### Maximum shift of a host atom and gap between filled and empty levels across a set of point defects in crystals that contain gallium

The table below gives the maximum shift of a host atom and gap between filled and empty levels of 10 point defects in crystals that contain gallium, calculated with r2SCAN in GPAW 26.7.0.

| crystal | crystal structure | defect | max. shift of a host atom (Å) | gap between filled and empty levels (eV) |
|---|---|---|---|---|
| AlGa2In2As5 | Cm | Al-on-Ga antisite (site 2 of 2), cell of 30 atoms | 0.006 | 0.887 |
| Al2GaSbAs2 | P3m1 | Ga-on-Al antisite (next to 1 As and 3 Sb), cell of 24 atoms | 0.019 | 0.393 |
| GaB5As6 | Pmm2 | B vacancy (site 3 of 3), cell of 23 atoms | 0.130 | 0.000 |
| Al3GaSbAs3 | R3m | As-on-Ga antisite, cell of 32 atoms | 0.189 | 0.538 |
| Ga2Te5 | I4/m | Te vacancy (3-fold site), cell of 27 atoms | 0.417 | 0.931 |
| Ga4Se3S | – | Se-on-Ga antisite (site 4 of 4), sheet, cell of 32 atoms | 0.471 | 0.280 |
| Al2GaInSe6 | R3 | In interstitial, cell of 31 atoms | 0.533 | 0.000 |
| Ga2BAs3 | P3m1 | B interstitial, cell of 25 atoms | 0.735 | 0.000 |
| Al5GaAs6 | Pmm2 | Al vacancy (site 3 of 3), cell of 23 atoms | 0.743 | 0.000 |
| GaSe | – | Ga vacancy, sheet, cell of 35 atoms | 1.185 | 0.000 |

In most cases, going to a crystal with a larger maximum shift of a host atom brings a smaller gap between filled and empty levels. The Te vacancy in Ga2Te5 and the Ga-on-Al antisite in Al2GaSbAs2 run against this: the Te vacancy in Ga2Te5 has the larger maximum shift of a host atom (0.417 Å against 0.019 Å), yet its gap between filled and empty levels is larger (0.931 eV against 0.393 eV).